Band gaps for crystals of space group P6_3/mmc: calculated values

For 9 crystals of space group P6_3/mmc, we calculated band gaps with LDA as implemented in Elk, and the results are collected below. For the structures, we relied on a prior relaxation with rVV10. Unlike the other columns, the mean atomic mass needs no calculation, since the formula fixes it.

| crystal | band gap (eV) | mean atomic mass (u) |
|---|---|---|
| WTe2 | 0.79 | 146 |
| MoTe2 | 0.70 | 117 |
| WSe2 | 0.94 | 114 |
| PdSe2 | 0.00 | 88 |
| MoSe2 | 0.79 | 85 |
| MoS2 | 0.81 | 53 |
| GaP | 0.48 | 50 |
| BP | 0.00 | 21 |
| BN | 3.41 | 12 |

The band gap and the mean atomic mass appear to vary independently across this table. Here the band gap decreases step by step as one element moves down its group: MoS2 0.81 eV, MoSe2 0.79 eV, MoTe2 0.70 eV.